SevenNet was used to calculate the Poisson's ratio and volume per atom of 14 crystals that contain carbon with SevenNet-l3i5, and the results were entered in the table.

| crystal | structure | Poisson's ratio | volume per atom (Å³) |
|---|---|---|---|
| Ti3C2N | I4/mmm | 0.2268 | 10.05 |
| Si5SnC6 | P31m | 0.2503 | 11.24 |
| SiC | wurtzite | 0.2610 | 10.50 |
| TaNbCrC3 | I4mm | 0.2882 | 10.69 |
| VWCN | Pmm2 | 0.2923 | 9.70 |
| NbCrCN | P4/mmm | 0.3028 | 10.18 |
| MgZrInC | P-6m2 | 0.3037 | 18.74 |
| TaCrC2 | R-3m | 0.3128 | 9.89 |
| Al2CO | R3m | 0.3177 | 11.75 |
| Zr3C2 | R-3c | 0.3252 | 15.73 |
| TiWC | P3m1 | 0.3357 | 12.63 |
| Ga2CO | P-6m2 | 0.3363 | 11.86 |
| TaSiC2 | P3m1 | 0.3457 | 12.36 |
| Na4CaCS | P-6m2 | 0.4158 | 21.59 |

The highest Poisson's ratio was calculated for Na4CaCS, at 0.4158, and the lowest Poisson's ratio for Ti3C2N, at 0.2268. The crystals with the larger volume per atom generally also had the higher Poisson's ratio.

The tendency did not hold for Si5SnC6 and TaCrC2. With a larger volume per atom (11.24 Å³ against 9.89 Å³), Si5SnC6 nevertheless had the lower Poisson's ratio of the two (0.2503 against 0.3128). Another exception was found for MgZrInC and Ga2CO. Although MgZrInC had the larger volume per atom, at 18.74 Å³ compared with 11.86 Å³ for Ga2CO, its Poisson's ratio (0.3037) was lower than that of Ga2CO (0.3363). For Ti3C2N the volume per atom came to 10.05 Å³ and for NbCrCN to 10.18 Å³, almost the same, yet the Poisson's ratio was 0.2268 for Ti3C2N and 0.3028 for NbCrCN.